For 12 crystals of space group Pmm2 we computed the mean nearest-neighbour distance and density with PET-OMAD-S+D3(BJ) in UPET, and the results are collected in the table. We list the mean atomic mass as well, but it is fixed by the formula and not computed in these runs.

```
crystal    mean atomic mass (u)  mean nearest-neighbour distance (Å)  density (g/cm³)
Cd4TeSe2S                  95.9                               2.5949             5.74
AlIn3As4                   83.9                               2.5215             5.37
GaInAs2                    83.6                               2.4832             5.65
GaInAsP                    72.6                               2.4240             5.18
KHf2BiO6                   70.1                               2.1239             8.53
Al4Sb3As                   68.5                               2.5423             4.28
Al3InAs4                   61.9                               2.4528             4.40
MgZn5S6                    45.3                               2.3079             3.92
Al3InP4                    40.0                               2.3662             3.16
Al3InN4                    31.5                               1.9139             4.59
GaB7P4N4                   20.3                               1.5918             2.85
AlB3P2N2                   18.7                               1.6015             2.50
```

Most crystals with a higher density also show a higher mean atomic mass, but this holds as a tendency rather than a rule. An example that breaks the trend is KHf2BiO6, which has a higher density than AlIn3As4 (8.53 g/cm³ and 5.37 g/cm³) but a mean atomic mass that is lower (70.1 u and 83.9 u).

Density is the mean atomic mass divided by the volume per atom. The heavier atoms of AlIn3As4 are spread over 25.96 Å³ each, against 13.65 Å³ for KHf2BiO6, so AlIn3As4 ends up less dense. Likewise, Al3InN4 has a higher density than Al4Sb3As (4.59 g/cm³ and 4.28 g/cm³), whereas its mean atomic mass, 31.5 u, is lower than the 68.5 u of Al4Sb3As. Although the atoms of Al4Sb3As are heavier, Al4Sb3As is the less dense of the two because they take up more room: 26.57 Å³ per atom against 11.37 Å³ for Al3InN4. Not every group series gives a simple trend. In Al3InN4 4.59 g/cm³, Al3InP4 3.16 g/cm³, Al3InAs4 4.40 g/cm³ one element moves down its group, but the density changes direction along the way.